Calculations with PBE in VASP 6.6.1 give the density and volume per atom for the 12 crystals that contain titanium in the table below. We include the mean atomic mass for reference. It comes from the chemical formula, not from the calculations.

<table>
<tr><th>crystal</th><th>structure</th><th>density (g/cm³)</th><th>mean atomic mass (u)</th><th>volume per atom (Å³)</th></tr>
<tr><td>TiPbO4</td><td>P4/mmm</td><td>7.87</td><td>53.18</td><td>11.22</td></tr>
<tr><td>TiSe</td><td>NiAs type</td><td>6.09</td><td>63.42</td><td>17.28</td></tr>
<tr><td>K2Ti</td><td>I4/mmm</td><td>1.77</td><td>42.02</td><td>39.45</td></tr>
<tr><td>Ti4H</td><td>Im-3m</td><td>4.31</td><td>38.50</td><td>14.84</td></tr>
<tr><td>TiH2Cl</td><td>P4/mmm</td><td>2.24</td><td>21.33</td><td>15.80</td></tr>
<tr><td>Ti2Ga3</td><td>P-3m1</td><td>5.59</td><td>60.98</td><td>18.11</td></tr>
<tr><td>Ti2Ge</td><td>P6/mmm</td><td>5.93</td><td>56.12</td><td>15.71</td></tr>
<tr><td>TiB3</td><td>Cu3Au type</td><td>4.14</td><td>20.07</td><td>8.05</td></tr>
<tr><td>Ti2B3</td><td>P-3m1</td><td>3.96</td><td>25.63</td><td>10.76</td></tr>
<tr><td>TiTl2</td><td>I4/mmm</td><td>10.68</td><td>152.21</td><td>23.66</td></tr>
<tr><td>Ti4Pt3</td><td>Pm-3m</td><td>9.54</td><td>110.96</td><td>19.32</td></tr>
<tr><td>Cs2Ti</td><td>P4/mmm</td><td>2.83</td><td>104.56</td><td>61.46</td></tr>
</table>

In most of the table, the mean atomic mass grows with the volume per atom, so that a larger volume per atom tends to come with a higher mean atomic mass. One exception: K2Ti has a larger volume per atom than TiSe (39.45 Å³ against 17.28 Å³), while its mean atomic mass is lower (42.02 u against 63.42 u).

A further exception is found for TiH2Cl and TiPbO4. The volume per atom of TiH2Cl is larger (15.80 Å³ against 11.22 Å³), but its mean atomic mass of 21.33 u is lower than the 53.18 u of TiPbO4. The volume per atom ranges from 8.05 Å³ for TiB3 up to 61.46 Å³ for Cs2Ti.